# Table of pair interaction energy and density of states near the Fermi level for point defects in crystals that contain aluminium

This table covers 8 point defects in crystals that contain aluminium. For each crystal it gives pair interaction energy and density of states near the Fermi level. The values come from r2SCAN calculations run in the unnamed plane-wave code.

```
crystal  crystal structure                                       defect  pair interaction energy, negative for attraction (eV)  DOS within 0.4 eV of the Fermi level (states/eV per atom)
NbAl6W              I4/mmm     far pair of Zn dopants, cell of 32 atoms                                                  0.189                                                      0.226
AlNi             CsCl type   close pair of Si dopants, cell of 32 atoms                                                  0.118                                                      0.312
TiAl2             I4_1/amd     far pair of Ge dopants, cell of 24 atoms                                                  0.096                                                      0.464
TiAl                P4/mmm     far pair of Ge dopants, cell of 32 atoms                                                  0.051                                                      0.740
AlPd             CsCl type     far pair of Ga dopants, cell of 32 atoms                                                  0.018                                                      0.321
Al3Ni2               P-3m1     far pair of Cu dopants, cell of 45 atoms                                                  0.005                                                      0.237
TaAlCo2            Heusler  middle pair of Ir dopants, cell of 32 atoms                                                 -0.038                                                      0.207
AlRh             CsCl type   close pair of Co dopants, cell of 32 atoms                                                 -0.043                                                      0.322
```

No clear tendency links the pair interaction energy to the density of states near the Fermi level in these data. The density of states near the Fermi level is highest for TiAl (far pair of Ge dopants) (0.740 states/eV per atom) and lowest for TaAlCo2 (middle pair of Ir dopants) (0.207 states/eV per atom).